# Crystals of space group Pm: calculated formation energy and density

For 15 crystals of space group Pm, the formation energy and density given below were calculated with PBEsol using VASP.

| crystal | formation energy (eV/atom) | density (g/cm³) |
|---|---|---|
| ZrSi3O8 | -2.8539 | 3.0 |
| Al3In5Sb5P3 | -0.1203 | 4.9 |
| Mg3Zn5Te8 | -0.5444 | 4.9 |
| SiGe5N8 | -0.3756 | 5.0 |
| Ga5InSb2AsP3 | -0.2291 | 5.0 |
| Mg5Zn5Ag2 | 0.0079 | 5.2 |
| B12Bi2SbAs3P6 | 0.0459 | 5.4 |
| AlGaIn4Sb6 | -0.0766 | 5.4 |
| CdSnH2O4 | -1.3809 | 6.1 |
| ZrHfNb2O8 | -3.0437 | 7.4 |
| Ni3WSi3Ge | -0.3204 | 8.3 |
| CoPd2PtSi4 | -0.6701 | 8.7 |
| Ni3PdRu4Si4 | -0.5003 | 9.0 |
| Hg6Sn2TeSe7 | -0.2205 | 9.1 |
| CoNi2PtB4 | -0.2409 | 10.1 |

The density and the formation energy vary here without a clear connection.